Each row of the table is one of 18 crystals with the rock-salt structure. The columns give the transverse speed of sound, Fermi velocity and lattice parameter a from r2SCAN calculations. GPAW was used for all of them.

| crystal | transverse speed of sound (km/s) | mean Fermi velocity (×10⁵ m/s) | a (Å) |
|---|---|---|---|
| NiH | 3.05 | 4.462 | 3.6851 |
| CoH | 3.93 | 4.079 | 3.6942 |
| TaB | 3.55 | 6.315 | 4.5878 |
| InC | 2.89 | 8.020 | 4.7856 |
| HfB | 2.89 | 7.218 | 4.8361 |
| PtS | 1.80 | 11.002 | 5.0238 |
| AlP | 4.32 | 6.360 | 5.0530 |
| TaSi | 2.79 | 6.933 | 5.1363 |
| SiGe | 2.71 | 14.236 | 5.2082 |
| ScS | 4.05 | 7.493 | 5.2107 |
| TaGe | 2.49 | 6.205 | 5.2327 |
| LuS | 2.41 | 9.716 | 5.3600 |
| SiSn | 2.27 | 12.892 | 5.6161 |
| InAs | 2.23 | 8.003 | 5.6823 |
| LaS | 2.75 | 7.242 | 5.8889 |
| ScBi | 2.17 | 6.305 | 6.0118 |
| LaSe | 2.31 | 7.045 | 6.1041 |
| LaTe | 1.90 | 6.718 | 6.4875 |

- A higher transverse speed of sound usually means a smaller lattice parameter a in this table. The link is a tendency, not an exact one.
- An exception appears with LaS and PtS. Of the two, LaS has the higher transverse speed of sound: 2.75 km/s versus 1.80 km/s. Its lattice parameter a, however, is larger: 5.8889 Å versus 5.0238 Å.
- AlP has the highest transverse speed of sound here, 4.32 km/s. PtS has the lowest, 1.80 km/s.